### Crystals that contain nitrogen: calculated density, density of states near the Fermi level and Fermi velocity

Below, 17 crystals that contain nitrogen are listed together with their density, density of states near the Fermi level and Fermi velocity, which were obtained from optB86b-vdW calculations in VASP. The mean atomic mass is included for reference and follows from the formula rather than from the calculations.

| crystal | structure | mean atomic mass (u) | density (g/cm³) | DOS within 0.2 eV of the Fermi level (states/eV per atom) | mean Fermi velocity (×10⁵ m/s) |
|---|---|---|---|---|---|
| Zr2TeN | P4/mmm | 81 | 6.995 | 0.75 | 5.78 |
| TiMoN2 | P4/mmm | 43 | 7.305 | 0.59 | 5.29 |
| Zr2SN | P4/mmm | 57 | 6.377 | 0.54 | 7.88 |
| CdSiN2 | P-6m2 | 42 | 4.800 | 0.51 | 3.75 |
| TiNbN2 | P4/mmm | 42 | 6.923 | 0.47 | 7.72 |
| ZrHf2N | Cmmm | 116 | 11.019 | 0.46 | 3.87 |
| TaCrN2 | P4/mmm | 65 | 10.981 | 0.44 | 6.22 |
| TiN | rock salt | 31 | 5.421 | 0.42 | 6.97 |
| NbMoN2 | P-3m1 | 54 | 8.612 | 0.41 | 5.87 |
| WN | NiAs type | 99 | 16.255 | 0.41 | 7.94 |
| TiCrN2 | P4/mmm | 32 | 5.812 | 0.36 | 5.14 |
| ZrN | rock salt | 53 | 7.285 | 0.33 | 10.20 |
| HfN | rock salt | 96 | 13.887 | 0.31 | 10.83 |
| NbN | wurtzite | 53 | 6.676 | 0.29 | 3.04 |
| CuSiN2 | P-6m2 | 30 | 4.584 | 0.27 | 5.62 |
| AlWCN | P3m1 | 59 | 8.267 | 0.25 | 3.94 |
| LuZrN2 | R-3m | 74 | 9.780 | 0.24 | 8.18 |

Across these crystals, the density of states near the Fermi level gives no clear indication of the density. The density of states near the Fermi level is seen to fall at every step of the series TiN 0.42 states/eV per atom, ZrN 0.33 states/eV per atom, HfN 0.31 states/eV per atom, in which a single element is replaced by the next one down its group.